The table below lists the volume per atom and density of 11 crystals that contain arsenic. All values were calculated with PBE in VASP.

```
crystal   structure  volume per atom (Å³)  density (g/cm³)
Ga3Sb2As       P3m1                 28.00             5.21
Mo2As          R-3m                 16.04             9.21
ZnAs           Cmmm                 18.22             6.39
CsAs      CsCl type                 39.76             4.34
SbAs      rock salt                 24.97             6.54
AsSe2          C222                 26.42             4.88
K3OsAs         P4mm                 51.68             2.46
GaAs2          R-3m                 20.95             5.80
CsAs3          Immm                 30.51             4.87
AlGa2As3      P-6m2                 31.51             3.44
In3As          Cmmm                 26.22             6.64
```

The volume per atom runs from 16.04 Å³ for Mo2As up to 51.68 Å³ for K3OsAs. As a general tendency, the density is lower where the volume per atom is larger. Here is one case that does not fit: the volume per atom is 26.22 Å³ for In3As and 18.22 Å³ for ZnAs, while the density is 6.64 g/cm³ for In3As and 6.39 g/cm³ for ZnAs, so In3As has the higher density of the two. Why is In3As the denser of the two, even though it has the larger volume per atom? Its atoms are heavier on average, 104.85 u against 70.15 u for ZnAs. Density is the mean atomic mass divided by the volume per atom, so the heavier atoms more than make up for the extra room.